Crystals that contain titanium, with calculated volume per atom, band gap and density

Listed here are 10 crystals that contain titanium together with their volume per atom, band gap and density. The values were computed with r2SCAN+D3(BJ)-ATM in the unnamed code. Mean atomic masses follow from the formulas alone and are not part of the computed results.

| crystal | volume per atom (Å³) | band gap (eV) | density (g/cm³) | mean atomic mass (u) |
|---|---|---|---|---|
| Ti6AlSiC4 (P-6m2) | 12.21 | 0.00 | 4.42 | 32.53 |
| Ti2GeC (P6_3/mmc) | 13.16 | 0.00 | 5.69 | 45.09 |
| TiWO4 (P-6m2) | 11.39 | 0.00 | 7.19 | 49.28 |
| TiAu4 (I4/m) | 16.81 | 0.00 | 16.51 | 167.15 |
| TiCl2F2 (Cmmm) | 22.71 | 1.52 | 2.29 | 31.35 |
| HfTiO4 (P4/mmm) | 9.97 | 1.72 | 8.06 | 48.39 |
| BaTiAl2O6 (R32) | 10.69 | 1.88 | 5.21 | 33.52 |
| BaTiO3 (cubic perovskite) | 12.66 | 2.19 | 6.12 | 46.64 |
| TiO2 (P4_2/mnm) | 10.35 | 2.23 | 4.27 | 26.62 |
| TiSn3O8 (C222) | 13.04 | 3.42 | 5.64 | 44.33 |

The data show that a higher mean atomic mass is usually found alongside a higher density. Compared with TiWO4, HfTiO4 has a higher density, 8.06 g/cm³ against 7.19 g/cm³. Its mean atomic mass, however, is lower: 48.39 u against 49.28 u. Comparing TiWO4 with HfTiO4: the mean atomic mass is higher for TiWO4, but so is the volume per atom, 11.39 Å³ against 9.97 Å³. With density given by mass over volume per atom, the greater volume makes TiWO4 the less dense of the two. The density ranges from 2.29 g/cm³ for TiCl2F2 to 16.51 g/cm³ for TiAu4.